A table of maximum atomic spin moment and density of states near the Fermi level for point defects in crystals that contain manganese

The table below lists the maximum atomic spin moment and density of states near the Fermi level of 8 point defects in crystals that contain manganese. All values were calculated with PBE in GPAW. These calculations did not relax the structures themselves. The structures had already been relaxed with PBEsol.

| crystal | crystal structure | defect | max. spin moment of an atom (μB) | DOS within 0.4 eV of the Fermi level (states/eV per atom) |
|---|---|---|---|---|
| MnCu2SnS4 | I-42m | 25% Pd | 3.691 | 0.33 |
| MnGaCu2Te4 | I-4 | Sn-doped, cell of 32 atoms | 3.879 | 0.28 |
| MnZn | CsCl type | 25% Ni | 2.671 | 0.55 |
| MnInH3 | R3m | 25% Fe | 1.091 | 0.33 |
| MnB2 | P6/mmm | Ag-doped, cell of 24 atoms | 2.279 | 0.35 |
| Mn2CdSi | P4/mmm | 25% In | 2.305 | 0.64 |
| MnAu | CsCl type | Mn-on-Au antisite, cell of 32 atoms | 3.726 | 0.68 |
| MnCoPd3Pt3 | P-4m2 | 16.7% Cu | 3.639 | 1.06 |

Of all the crystals in the table, MnCoPd3Pt3 with 16.7% Cu has the highest density of states near the Fermi level, at 1.06 states/eV per atom, and Sn-doped MnGaCu2Te4 has the lowest density of states near the Fermi level, at 0.28 states/eV per atom. In this table, the density of states near the Fermi level and the maximum atomic spin moment do not seem to be related in any clear way.